### Calculated birefringence, static permittivity, refractive index and bulk modulus of crystals that contain bromine

The table lists the birefringence, static permittivity, refractive index and bulk modulus of 7 crystals that contain bromine, calculated with PBEsol in the unnamed plane-wave code. The calculations say nothing about whether each of these crystals can be made. Several exist only on paper.

| crystal | birefringence, extraordinary less ordinary index | static relative permittivity | long-wavelength refractive index | bulk modulus (GPa) |
|---|---|---|---|---|
| Ba5Br8Cl2 (P4/n) | −0.04 | 8.6 | 1.9 | 24.51 |
| Ac4BrCl3O4 (I4mm) | −0.03 | 13.9 | 2.1 | 70.18 |
| Ac4Br3ClO4 (I4mm) | −0.03 | 13.8 | 2.1 | 62.90 |
| Ca5Br8Cl2 (P4/n) | −0.03 | 12.6 | 2.0 | 33.21 |
| Li6BrClO2 (P4/mmm) | 0.00 | 13.6 | 1.9 | 54.01 |
| Cs2SeBr6 (Fm-3m) | 0.00 | 8.2 | 2.1 | 11.62 |
| Cs2ZrBr6 (Fm-3m) | 0.00 | 7.8 | 1.9 | 11.16 |

Sorted by static permittivity, the crystals fall in exactly the same order as when sorted by bulk modulus.